Volume per atom, density of states near the Fermi level and Fermi velocity of crystals of four elements from calculation

In what follows, 14 crystals of four elements are compared by their volume per atom, density of states near the Fermi level and Fermi velocity, all calculated with LDA in GPAW.

| crystal | volume per atom (Å³) | DOS within 0.2 eV of the Fermi level (states/eV per atom) | mean Fermi velocity (×10⁵ m/s) |
|---|---|---|---|
| AlGaNiRu (P4mm) | 12.294 | 0.343 | 5.399 |
| ScAlCdAg (F-43m) | 17.583 | 0.369 | 6.422 |
| MnCoIrGe (F-43m) | 12.404 | 0.370 | 4.390 |
| GaBSbAs (P3m1) | 18.930 | 0.397 | 8.451 |
| LiInAuSn (F-43m) | 19.290 | 0.437 | 8.760 |
| WMoSiC (Pmm2) | 12.449 | 0.457 | 4.062 |
| InAuPdSn (P3m1) | 20.189 | 0.478 | 8.242 |
| TaAlCuPt (F-43m) | 14.452 | 0.486 | 4.787 |
| AgIrWMo (Pmm2) | 14.729 | 0.677 | 3.967 |
| InCoCuAu (F-43m) | 14.070 | 0.684 | 4.484 |
| LuScGaAu (F-43m) | 19.248 | 0.704 | 3.743 |
| ScCoTeSe (P3m1) | 17.830 | 0.767 | 2.984 |
| VWMoC (P3m1) | 12.489 | 0.957 | 2.761 |
| TiAgRhRu (F-43m) | 14.271 | 1.285 | 2.344 |

A higher Fermi velocity is, for the most part, accompanied by a lower density of states near the Fermi level. An exception appears with LiInAuSn and AlGaNiRu. Although LiInAuSn has the higher Fermi velocity (8.760 ×10⁵ m/s against 5.399 ×10⁵ m/s), its density of states near the Fermi level of 0.437 states/eV per atom is higher than the 0.343 states/eV per atom of AlGaNiRu.

In the comparison of InAuPdSn with MnCoIrGe, the tendency is also broken. Here InAuPdSn shows the higher Fermi velocity, 8.242 ×10⁵ m/s as opposed to 4.390 ×10⁵ m/s, but a density of states near the Fermi level of 0.478 states/eV per atom that is higher than the 0.370 states/eV per atom of MnCoIrGe. Of the crystals listed, TiAgRhRu has the highest density of states near the Fermi level, 1.285 states/eV per atom, and AlGaNiRu the lowest, 0.343 states/eV per atom.